We look at 14 films with (001) faces that contain platinum in this table. The surface energy and mean nearest-neighbour distance were calculated with MEAM, using LAMMPS.

| crystal | crystal structure | film | surface energy (J/m²) | mean nearest-neighbour distance (Å) |
|---|---|---|---|---|
| VPt2(001) | Immm | 16.8 Å | 2.91 | 2.69 |
| Pt2Mo(001) | Immm | 4.2 Å | 2.89 | 2.77 |
| TiPt8(001) | I4/mmm | 5.9 Å | 2.52 | 2.73 |
| Pt(001) | fcc | 13.9 Å | 2.27 | 2.75 |
| PtMo(001) | Pmma | 4.9 Å | 2.24 | 2.72 |
| CoPt(001) | Pmma | 18.2 Å | 2.07 | 2.61 |
| Ni3Pt2(001) | C2/m | 12.4 Å | 2.04 | 2.51 |
| Ni3Pt(001) | C2/c | 7.3 Å | 1.92 | 2.49 |
| NiPt3(001) | C2/c | 4.4 Å | 1.66 | 2.64 |
| Ni2Pt(001) | Immm | 3.9 Å | 1.53 | 2.39 |
| AlPt(001) | P2_13 | 9.8 Å | 1.40 | 2.50 |
| Cu4Pt(001) | Immm | 13.0 Å | 1.37 | 2.53 |
| Cu2Pt(001) | I4/mmm | 19.6 Å | 1.18 | 2.58 |
| Cu5Pt(001) | P2/m | 6.2 Å | 1.09 | 2.55 |

Compare the surface energy with the mean nearest-neighbour distance. On the whole, a higher surface energy comes with a larger mean nearest-neighbour distance. Compare Ni3Pt(001) with Cu2Pt(001). The surface energy is 1.92 J/m² for Ni3Pt(001) and 1.18 J/m² for Cu2Pt(001). By the tendency, you would expect the opposite of what we find: the mean nearest-neighbour distance of Ni3Pt(001) is smaller, 2.49 Å against 2.58 Å. The mean nearest-neighbour distance spans a range from 2.39 Å for Ni2Pt(001) to 2.77 Å for Pt2Mo(001).